# Table of electron affinity, minimum direct gap and ionisation energy for films that contain copper

The table below lists 6 films that contain copper. For each crystal it gives the electron affinity, minimum direct gap and ionisation energy. All values were calculated with HSEsol in VASP. Before these calculations, the structures were relaxed. The method used for that step was r2SCAN.

```
crystal       crystal structure    film  electron affinity (eV)  minimum direct gap (eV)  ionisation energy (eV)
CuI(110)            zinc blende  19.0 Å                    2.96                     2.73                   5.684
GaCuS2(110)               I-42d   7.5 Å                    3.58                     2.63                   6.206
Cu2O(111)                 Pn-3m  12.1 Å                    3.87                     1.82                   5.695
Cu2GeS3(010)                 Cc  11.2 Å                    4.31                     1.53                   5.843
InCuSeS(010)                 Cc  11.9 Å                    4.32                     1.45                   5.774
InCuSe2(110)              I-42d   6.1 Å                    4.36                     1.92                   5.915
```

The electron affinity and the minimum direct gap tend to move in opposite directions. Where the electron affinity is larger, the minimum direct gap is usually smaller. A few crystals may not follow this. Take InCuSe2(110) and Cu2GeS3(010) as a counterexample. Their electron affinity values are 4.36 eV and 4.31 eV. Their minimum direct gap values are 1.92 eV and 1.53 eV. So InCuSe2(110) has the larger electron affinity, but its minimum direct gap is larger. Which crystal has the largest electron affinity? The answer is InCuSe2(110), with 4.36 eV. The smallest electron affinity is found for CuI(110), with 2.96 eV.